For this report, 11 crystals that contain zinc were studied. Their formation energy and minimum direct gap, as calculated with r2SCAN in GPAW, are shown in the table.

| crystal | structure | formation energy (eV/atom) | minimum direct gap (eV) |
|---|---|---|---|
| RbZn2BCl2O3 | R32 | -2.044 | 4.76 |
| Rb4ZnHgCl8 | Pm | -1.787 | 3.60 |
| ZnS | P4_2/mnm | -0.957 | 2.90 |
| Ca3ZnO4 | Imm2 | -2.643 | 2.74 |
| Zn3SeS2 | R3 | -0.945 | 2.36 |
| Zn3SeS2 | P6_3mc | -0.943 | 2.22 |
| ZnCdTeSe | R3m | -0.676 | 1.20 |
| ZnCd5Se3S3 | P3m1 | -0.782 | 1.14 |
| Zn2Cd2Te2SeS | Pmm2 | -0.663 | 1.00 |
| Zn2HgTe3 | P3m1 | -0.436 | 0.72 |
| ZnCdO2 | Cmmm | -1.353 | 0.42 |

RbZn2BCl2O3 has the largest minimum direct gap in the table (4.76 eV), while the smallest minimum direct gap belongs to ZnCdO2 (0.42 eV). On the whole, the formation energy tends to be lower where the minimum direct gap is larger. ZnCdTeSe and ZnCdO2 go against this tendency. ZnCdTeSe has the larger minimum direct gap of the two (1.20 eV against 0.42 eV), but its formation energy (-0.676 eV/atom) is higher than that of ZnCdO2 (-1.353 eV/atom). Whether all of these crystals can be made is not something these calculations can show. Some of them exist only on paper.